### Calculated volume per atom, lattice parameter c and formation energy of crystals of the WC type

Calculations with PW91, run in GPAW 26.7.0, provide the volume per atom, lattice parameter c and formation energy of the 12 crystals of the WC type listed below.

```
crystal	volume per atom (Å³)	c (Å)	formation energy (eV/atom)
InCd	25.306	5.4842	0.041
ZnCd	19.106	5.2526	0.092
MgCd	21.981	4.7494	-0.075
CuPt	14.107	4.3589	-0.138
CuRh	13.390	4.3393	0.090
CoCu	11.549	4.2625	0.149
NiCu	11.376	4.1738	0.031
FeNi	11.327	4.1344	0.008
WN	10.324	2.8982	-0.120
TaN	10.921	2.8974	-1.169
NbN	10.866	2.8746	-1.204
MoN	10.156	2.8466	-0.352
```

- Among the crystals in the table, InCd has the largest lattice parameter c, at 5.4842 Å, while MoN has the smallest, at 2.8466 Å.
- As a rule, those crystals whose volume per atom is larger also have a lattice parameter c that is larger.
- Not every crystal fits. MgCd has a larger volume per atom than ZnCd (21.981 Å³ against 19.106 Å³), but a smaller lattice parameter c (4.7494 Å against 5.2526 Å).
- The 4 crystals that contain nitrogen have a mean lattice parameter c of 2.8792 Å, compared with 4.5944 Å for the others.